The table lists the density of states near the Fermi level and maximum atomic spin moment of 12 crystals of two elements, calculated with LDA in VASP. The crystal structures had been relaxed beforehand with PBEsol.

```
crystal  structure  DOS within 0.2 eV of the Fermi level (states/eV per atom)  max. spin moment of an atom (μB)
MnTe     NiAs type                                                      0.727                               3.4
CrSn2       P6_422                                                      0.890                               2.3
MnFe5         P2/m                                                      1.191                               2.1
Co6Cu         R-3m                                                      1.071                               1.6
Mn3Sn     P6_3/mmc                                                      1.508                               1.4
FeGe        P6/mmm                                                      0.905                               1.2
MnSi         P2_13                                                      0.898                               0.7
CoMo3        Pm-3n                                                      1.341                               0.6
ThNi5       P6/mmm                                                      1.187                               0.2
AgRu        P4/mmm                                                      1.386                               0.0
LiTi2     P6_3/mmc                                                      1.903                               0.0
Co3Si     P6_3/mmc                                                      1.202                               0.0
```

Where the maximum atomic spin moment is larger, the density of states near the Fermi level is mostly lower. MnFe5 and MnSi run against this: MnFe5 has the larger maximum atomic spin moment (2.1 μB against 0.7 μB), yet its density of states near the Fermi level is higher, 1.191 states/eV per atom against 0.898 states/eV per atom. Crystals that contain manganese (4 in the table) average 1.9 μB in maximum atomic spin moment, and the rest 0.7 μB.